Listed: formation energies of 15 crystals of two elements, computed with RPA@r2SCAN in VASP 6.6.1. A separate r2SCAN relaxation preceded these calculations. Mean atomic masses are taken from the formulas, not from the calculations.

| crystal | formation energy (eV/atom) | mean atomic mass (u) |
|---|---|---|
| Nb3Pt (Pm-3n) | -0.4358 | 118.4 |
| PdTe (wurtzite) | -0.0527 | 117.0 |
| Al3Ir2 (P-3m1) | -0.7810 | 93.1 |
| VPd2 (Immm) | -0.3379 | 87.9 |
| MgTe (NiAs type) | -1.0691 | 76.0 |
| ZnSe (NiAs type) | -0.5953 | 72.2 |
| CoGe2 (I4/mmm) | 0.2931 | 68.1 |
| NbS (P6_3/mmc) | -0.5907 | 62.5 |
| Cr3Ge (P6_3/mmc) | 0.0230 | 57.2 |
| V3Ni (Pm-3n) | -0.1262 | 52.9 |
| SiGe (NiAs type) | 0.4798 | 50.4 |
| AlNi (P2_13) | -0.5653 | 42.8 |
| VAl (Cmmm) | -0.2468 | 39.0 |
| CaO2 (I4_1/amd) | -1.3244 | 24.0 |
| Na3N (ReO3 type) | 0.1537 | 20.7 |

The formation energy ranges from -1.3244 eV/atom for CaO2 to 0.4798 eV/atom for SiGe. No consistent trend links the formation energy to the mean atomic mass across these crystals.